**Change in volume per atom, substitution energy and distance to the site's neighbours of gallium-doped crystals**

This page collects calculated change in volume per atom, substitution energy and distance to the site's neighbours for 12 gallium-doped crystals. The calculations were carried out in the unnamed code at the PBE level.

```
crystal	crystal structure	defect	change in volume (%)	substitution energy (eV)	mean distance to neighbours (Å)
MgZn3Hg2S6	Cm	Ga-doped, cell of 24 atoms	1.8	1.00	2.352
MgHfSi2O7	C2	Ga-doped, cell of 33 atoms	1.8	5.31	1.864
SiC	P6_3mc	Ga-doped, cell of 32 atoms	1.2	2.49	2.007
MgZn2O3	Cmc2_1	Ga-doped, cell of 24 atoms	1.1	0.08	1.919
VSiC2	P3m1	Ga-doped, cell of 32 atoms	1.1	1.47	2.029
Si7Ge	Pm	Ga-doped, cell of 32 atoms	0.4	0.45	2.426
GeFe2O4	spinel	Ga-doped, cell of 28 atoms	0.1	-1.09	1.880
Ti2Ta2Si3Ge	Pm	Ga-doped, cell of 32 atoms	-0.1	0.00	2.742
CrNiAs	P-62m	Ga-doped, cell of 27 atoms	-0.1	0.44	2.464
Ni2CuSn	Amm2	Ga-doped, cell of 32 atoms	-1.5	-0.41	2.615
BeCdSn2P4	I-4	Ga-doped, cell of 32 atoms	-1.7	-0.06	2.398
Sn4As3	R-3m	Ga-doped, cell of 28 atoms	-1.8	0.12	2.660
```

In general, the change in volume per atom is smaller where the distance to the site's neighbours is larger. This does not hold for every pair. Ga-doped MgZn3Hg2S6 has a larger distance to the site's neighbours than Ga-doped GeFe2O4 (2.352 Å against 1.880 Å), but a larger change in volume per atom (1.8 % against 0.1 %).

Among the listed crystals, the distance to the site's neighbours is largest for Ga-doped Ti2Ta2Si3Ge, at 2.742 Å, and smallest for Ga-doped MgHfSi2O7, at 1.864 Å. Although the distance to the site's neighbours is nearly the same for Ga-doped Si7Ge (2.426 Å) and Ga-doped BeCdSn2P4 (2.398 Å), their change in volume per atom is not: 0.4 % for Ga-doped Si7Ge, −1.7 % for Ga-doped BeCdSn2P4. Among the listed crystals, 3 contain oxygen. Their mean distance to the site's neighbours is 1.888 Å, against 2.410 Å for the others.

Only neutral defects are considered, and atoms are taken to be exchanged with the pure elements in the energies given.